# Distance to the site's neighbours, change in volume per atom and substitution energy computed for lanthanum-doped crystals that contain oxygen

The table lists distance to the site's neighbours, change in volume per atom and substitution energy for 9 lanthanum-doped crystals that contain oxygen, calculated with PET-OMat-S in UPET.

| crystal | crystal structure | defect | mean distance to neighbours (Å) | change in volume (%) | substitution energy (eV) |
|---|---|---|---|---|---|
| KBa4Sb3O | Fmmm | La-doped, cell of 36 atoms | 2.141 | −1.315 | −0.3 |
| ZrHf2SnO8 | Pmmm | La-doped, cell of 24 atoms | 2.331 | 4.833 | 3.7 |
| Zr2HfTiO8 | I-4 | La-doped, cell of 48 atoms | 2.360 | 2.673 | 1.8 |
| Sc2O3 | C2/m | La-doped, cell of 30 atoms | 2.394 | 4.263 | 1.3 |
| Y2TaNbO8 | C2 | La-doped, cell of 24 atoms | 2.475 | 3.018 | 0.3 |
| SrTiO3 | cubic perovskite | La-doped, cell of 40 atoms | 2.738 | 0.082 | −1.4 |
| Ba2TiNbO6 | P4/mmm | La-doped, cell of 30 atoms | 2.849 | −0.643 | −0.5 |
| BaSrNb2O6 | Fm-3m | La-doped, cell of 40 atoms | 2.870 | 0.103 | 0.3 |
| Ba3SrNb2O9 | P-3m1 | La-doped, cell of 30 atoms | 2.883 | −1.302 | −0.1 |

Where the substitution energy is higher, the change in volume per atom is mostly larger as well. The trend does not hold for La-doped KBa4Sb3O and La-doped SrTiO3. La-doped KBa4Sb3O has the higher substitution energy, −0.3 eV against −1.4 eV, but its change in volume per atom is smaller, −1.315 % against 0.082 %. At 4.833 %, the change in volume per atom of La-doped ZrHf2SnO8 is the largest change in volume per atom in the table. At −1.315 %, that of La-doped KBa4Sb3O is the smallest change in volume per atom. For the 4 crystals that contain barium, the change in volume per atom averages −0.789 %. The remaining crystals average 2.974 %.